# On the shear modulus and elastic constant C44 of crystals of space group I4/mmm

The table below lists the shear modulus and elastic constant C44 of 12 crystals of space group I4/mmm. All values were calculated with r2SCAN in the unnamed code.

| crystal | shear modulus (GPa) | C44 (GPa) |
|---|---|---|
| Cd3Br4F2 | 10.8 | 3.79 |
| CuRuW2 | 95.7 | 147.50 |
| ThAl8Cu4 | 59.7 | 59.32 |
| Lu3InN4 | 132.6 | 139.79 |
| NbAl5Pt2 | 71.2 | 89.43 |
| C | 443.1 | 472.32 |
| Al2Pt | 44.1 | 104.82 |
| HfTa3C4 | 225.7 | 194.74 |
| ThAl8Pd4 | 76.8 | 66.52 |
| WSi2 | 209.4 | 220.85 |
| Ba2Fe2Se2Cl2O | 20.8 | 29.22 |
| Nb2CuRu | 45.9 | 100.36 |

The elastic constant C44 is highest for C (472.32 GPa). It is lowest for Cd3Br4F2 (3.79 GPa). Where the shear modulus is higher, the elastic constant C44 is usually higher too. ThAl8Pd4 and Al2Pt form an exception. The shear modulus of ThAl8Pd4 (76.8 GPa) is higher than that of Al2Pt (44.1 GPa). Even so, the elastic constant C44 of ThAl8Pd4 (66.52 GPa) is lower than that of Al2Pt (104.82 GPa).